Calculated maximum gap near the Fermi level and maximum shift of a host atom of point defects in crystals that contain sulfur

For 14 point defects in crystals that contain sulfur, the maximum gap near the Fermi level and maximum shift of a host atom were calculated with PBEsol using VASP, and the results are given in the following table.

```
crystal     crystal structure                                               defect  max. gap near the Fermi level (eV)  max. shift of a host atom (Å)
Zn3SeS2                   R3m           Zn vacancy (site 1 of 6), cell of 35 atoms                                1.50                           0.21
Mn2SeS                   R-3m                   S-on-Se antisite, cell of 28 atoms                                0.30                           0.12
Zn2SeS                  P-4m2                   Se-on-S antisite, cell of 32 atoms                                1.54                           0.09
ZnS                       R3m           Zn vacancy (site 1 of 5), cell of 29 atoms                                1.95                           0.09
InAgS2                  I-42d                         In vacancy, cell of 31 atoms                                0.44                           0.21
Rb2S                     Pnma           Rb vacancy (3-fold site), cell of 23 atoms                                2.16                           0.33
Al2CdS4                   I-4                         Cd vacancy, cell of 34 atoms                                2.50                           0.26
MgCdS2                   P3m1                  Cd-on-Mg antisite, cell of 36 atoms                                1.84                           0.09
AlCuS2                  I-42d                     O interstitial, cell of 33 atoms                                1.53                           0.58
ZnCd6S7                    Cm            S vacancy (site 6 of 7), cell of 27 atoms                                1.71                           0.64
Zn3Se2S                  P3m1     S-on-Se antisite (site 1 of 2), cell of 24 atoms                                1.35                           0.11
Ge6Te3SeS2                 P1           Ge vacancy (site 5 of 6), cell of 23 atoms                                0.51                           0.46
Mg3CdTeS3                P3m1  S vacancy (next to 3 Cd and 1 Mg), cell of 31 atoms                                0.78                           0.86
AlTlSeS                   R3m                          S vacancy, cell of 27 atoms                                0.25                           0.33
```

Across these crystals, the maximum gap near the Fermi level varied without any evident pattern with respect to the maximum shift of a host atom. The 6 crystals that contain selenium had a mean maximum gap near the Fermi level of 0.91 eV, compared with 1.61 eV for the others. Of the crystals in the table, the Cd vacancy in Al2CdS4 had the largest maximum gap near the Fermi level, at 2.50 eV, and the S vacancy in AlTlSeS the smallest, at 0.25 eV.